This page collects calculated heat capacity at 300 K and mean nearest-neighbour distance for 13 crystals that contain tin. The calculations used PBEsol as implemented in VASP.

| crystal | isobaric heat capacity at 300 K (J/(K·mol of atoms)) | mean nearest-neighbour distance (Å) |
|---|---|---|
| Si3Sn (Fmm2) | 21.40 | 2.415 |
| SiGe2Sn (P-4m2) | 22.85 | 2.481 |
| Zr3TiNi4Sn4 (P-43m) | 23.60 | 2.595 |
| ZrHfNi2Sn2 (P-4m2) | 23.74 | 2.618 |
| GeSnSe4 (I-4) | 23.81 | 2.402 |
| Sr3SnO (Pm-3m) | 24.22 | 2.761 |
| SiSn2 (I4_1/amd) | 24.91 | 2.773 |
| ZnPt6Sn (Fm-3m) | 25.25 | 2.788 |
| AuPdSn (I4/mmm) | 25.38 | 2.748 |
| SnTe (R3m) | 25.43 | 3.135 |
| Cd3SnSe4 (P4/mmm) | 25.52 | 2.806 |
| LuPd2Sn (Heusler) | 25.71 | 2.868 |
| NaSn (P4/mmm) | 25.80 | 3.185 |

The heat capacity at 300 K mostly follows the mean nearest-neighbour distance. A crystal whose mean nearest-neighbour distance is larger usually also has a higher heat capacity at 300 K. An exception appears with SiGe2Sn, whose mean nearest-neighbour distance of 2.481 Å exceeds that of GeSnSe4 (2.402 Å). Its heat capacity at 300 K, 22.85 J/(K·mol of atoms), is nevertheless lower than that of GeSnSe4, 23.81 J/(K·mol of atoms).